Using the unnamed code with r2SCAN, we computed the density of states near the Fermi level and net spin moment per atom of 6 films that contain hafnium. The table gives the values. We did not relax the structures again. They had been relaxed earlier with PBEsol.

| crystal | crystal structure | film | DOS within 0.2 eV of the Fermi level (states/eV per atom) | net moment per atom (μB) |
|---|---|---|---|---|
| Hf2Mn5Pd3Ge5(10-10) | – | 10 Å, Hf at the surface | 0.5 | 1.137 |
| HfVN2(11-20) | P-6m2 | 3.6 Å | 0.5 | 0.562 |
| HfMnGe(10-10) | P-62m | 22.6 Å | 0.4 | 0.909 |
| HfVSe4(001) | P2_1/c | 8.9 Å | 0.4 | 0.174 |
| Hf2V2SO7(010) | – | 13 Å, S at the surface | 0.3 | 0.167 |
| HfVO4(010) | – | 13 Å, O at the surface | 0.2 | 0.167 |

As a tendency, a larger net spin moment per atom went with a higher density of states near the Fermi level in this table. HfMnGe(10-10) and HfVN2(11-20) went against the tendency. The net spin moment per atom was larger for HfMnGe(10-10) (0.909 μB) than for HfVN2(11-20) (0.562 μB), while the density of states near the Fermi level of HfMnGe(10-10) (0.4 states/eV per atom) was lower than that of HfVN2(11-20) (0.5 states/eV per atom).